# Crystals that contain aluminium and their calculated density, bulk modulus and elastic constant C13

What follows is a table of 8 crystals that contain aluminium together with their density, bulk modulus and elastic constant C13, each value calculated with PET-OMat-S in UPET 0.3.1.

| crystal | structure | density (g/cm³) | bulk modulus (GPa) | C13 (GPa) |
|---|---|---|---|---|
| Al4Pt3Ir | R3 | 12.540 | 190 | 141.35 |
| NbAlWC | P-3m1 | 9.246 | 182 | 141.31 |
| Ti2AlRu | P4/mmm | 6.048 | 145 | 125.91 |
| ScAlGa2N4 | R3m | 5.619 | 212 | 83.76 |
| Al3Ga2As4N | I-4m2 | 4.392 | 76 | 55.97 |
| TiAl3Co | P3m1 | 3.927 | 109 | 55.43 |
| LiAlS2 | I-42d | 2.025 | 46 | 38.34 |
| Al3As2P | P3m1 | 3.202 | 72 | 35.83 |

- In general, a higher density goes along with a higher elastic constant C13 in these crystals, with some exceptions.
- One exception is Al3As2P compared with LiAlS2. Although the density of Al3As2P is higher, at 3.202 g/cm³ against 2.025 g/cm³, its elastic constant C13 of 35.83 GPa is lower than the 38.34 GPa of LiAlS2.
- Looking at the elastic constant C13 column, Al4Pt3Ir stands at the top with 141.35 GPa, whereas Al3As2P, at 35.83 GPa, has the lowest elastic constant C13 of the table.

Some of these crystals exist only on paper, and calculations like these cannot show whether all of them can be made.